**Computed volume per atom, density and formation energy, crystals of space group P3m1**

For 11 crystals of space group P3m1, the table shows volume per atom, density and formation energy. These are results of PET-OMat-S+D3(BJ) calculations run in UPET 0.3.1.

| crystal | volume per atom (Å³) | density (g/cm³) | formation energy (eV/atom) |
|---|---|---|---|
| AlGa2N3 | 11.14 | 5.181 | −0.9243 |
| Ga3InN4 | 12.53 | 6.295 | −0.4188 |
| ZrHfSe2S2 | 23.05 | 5.904 | −1.5147 |
| Al4SeS3 | 22.17 | 2.650 | −0.8442 |
| GaIn5N6 | 15.05 | 6.691 | −0.1052 |
| Hg3TeS2 | 28.86 | 7.610 | −0.1273 |
| Ga2BAs3 | 19.75 | 5.256 | −0.0181 |
| Al4GaInP6 | 21.05 | 3.144 | −0.4694 |
| Ti2Sn2SeS7 | 20.90 | 4.215 | −0.9067 |
| Cd6Te2Se3S | 30.02 | 5.526 | −0.4849 |
| CuAuI2 | 29.50 | 7.237 | −0.1594 |

In this set, the volume per atom does not follow the density in any clear way. Mean atomic mass in u, divided by volume per atom in Å³, then multiplied by 1.6605, gives the density in g/cm³. Among the crystals, the 3 that contain nitrogen average 12.91 Å³ in volume per atom. The others average 24.41 Å³.